We ran PBE0@PBE calculations in GPAW for 7 crystals of space group Fmm2, and the table shows the resulting minimum direct gaps. Before these calculations, the crystal structures had been relaxed with PBE. No calculation was needed for the mean atomic mass, because it is set by the formula of each crystal.

\begin{tabular}{lrr}
\hline
crystal & minimum direct gap (eV) & mean atomic mass (u) \\
\hline
Cs2Au2Br3Cl3 & 2.0 & 100.6 \\
Cs2Au2I3Cl3 & 2.3 & 114.7 \\
Ca2Cd2SbAsI2 & 2.6 & 94.4 \\
MgZnCd2Se2S2 & 2.8 & 67.1 \\
Si3SnO8 & 6.0 & 27.6 \\
ZrSi3O8 & 7.3 & 25.3 \\
Si3CO8 & 7.9 & 18.7 \\
\hline
\end{tabular}

Looking at minimum direct gap and mean atomic mass side by side, most crystals with a larger minimum direct gap show a lower mean atomic mass. An example that goes the other way: the minimum direct gap of Cs2Au2I3Cl3 (2.3 eV) is larger than that of Cs2Au2Br3Cl3 (2.0 eV), and still Cs2Au2I3Cl3 has a higher mean atomic mass, 114.7 u compared with 100.6 u.